The table below collects the elastic constant C12 and formation energy of 13 crystals of space group R-3m that contain sulfur, all of which were calculated with PBEsol in the unnamed code.

<table>
<tr><th>crystal</th><th>C12 (GPa)</th><th>formation energy (eV/atom)</th></tr>
<tr><td>Ge8Te4SeS3</td><td>27.9</td><td>-0.15</td></tr>
<tr><td>Hf2Ni3S2</td><td>102.9</td><td>-0.61</td></tr>
<tr><td>Ge2SeS</td><td>28.2</td><td>-0.26</td></tr>
<tr><td>BaHgS2</td><td>20.5</td><td>-1.15</td></tr>
<tr><td>Sc2SeS</td><td>58.6</td><td>-1.87</td></tr>
<tr><td>Sn2SeS</td><td>29.8</td><td>-0.45</td></tr>
<tr><td>CsCrS2</td><td>31.2</td><td>-0.90</td></tr>
<tr><td>InAgS2</td><td>62.6</td><td>-0.40</td></tr>
<tr><td>KCrS2</td><td>33.4</td><td>-0.96</td></tr>
<tr><td>Y2Ni3S2</td><td>65.2</td><td>-0.88</td></tr>
<tr><td>Ta2CS</td><td>108.3</td><td>-0.77</td></tr>
<tr><td>Pb2SeS</td><td>29.4</td><td>-0.55</td></tr>
<tr><td>Ir3Sn2S2</td><td>102.4</td><td>-0.31</td></tr>
</table>

Within this set, Ge8Te4SeS3 has the highest formation energy, at -0.15 eV/atom, whereas Sc2SeS has the lowest formation energy, at -1.87 eV/atom. The formation energy offers little guidance as to the elastic constant C12 here, since the two show no clear connection across the table. A steady decline in the formation energy is found along Ge2SeS -0.26 eV/atom, Sn2SeS -0.45 eV/atom, Pb2SeS -0.55 eV/atom, where one element is exchanged for the next one down its group.